Point defects in crystals that contain oxygen and their maximum atomic spin moment and change in volume per atom

Below are 11 point defects in crystals that contain oxygen. We calculated their maximum atomic spin moment and change in volume per atom with PBEsol, using VASP.

| crystal | crystal structure | defect | max. spin moment of an atom (μB) | change in volume (%) |
|---|---|---|---|---|
| Sr2HfCrO6 | Fm-3m | Sc-doped, cell of 40 atoms | 1.612 | 2.678 |
| Fe3O4 | Fd-3m | Co-doped, cell of 28 atoms | 3.417 | −0.826 |
| CoNi3O4 | P2/m | Cu-doped, cell of 32 atoms | 2.291 | 0.190 |
| Mg4Zn3O7 | R3m | 8.33% Ag | 0.378 | 1.765 |
| Li4TiO4 | Cmcm | In-doped, cell of 36 atoms | 0.188 | 2.125 |
| TiO2 | I4_1/amd | Al-doped, +2.4% biaxial strain in the (001) plane, cell of 24 atoms | 0.109 | −1.412 |
| La2SiO5 | P2_1/c | In-doped, cell of 32 atoms | 0.272 | 2.735 |
| HfO2 | Pca2_1 | La-doped, cell of 24 atoms | 0.211 | 5.286 |
| YAlO3 | R32 | 12.5% Ti | 0.718 | −2.097 |
| Sr2ZrSnO6 | I4/m | 16.7% N | 0.499 | 2.041 |
| MgCdSn2O6 | R3 | 25% Al | 0.109 | −4.167 |

MgCdSn2O6 with 25% Al has the smallest change in volume per atom of all entries. La-doped HfO2 has the largest change in volume per atom. Knowing the change in volume per atom of a crystal in this table does not help you guess its maximum atomic spin moment.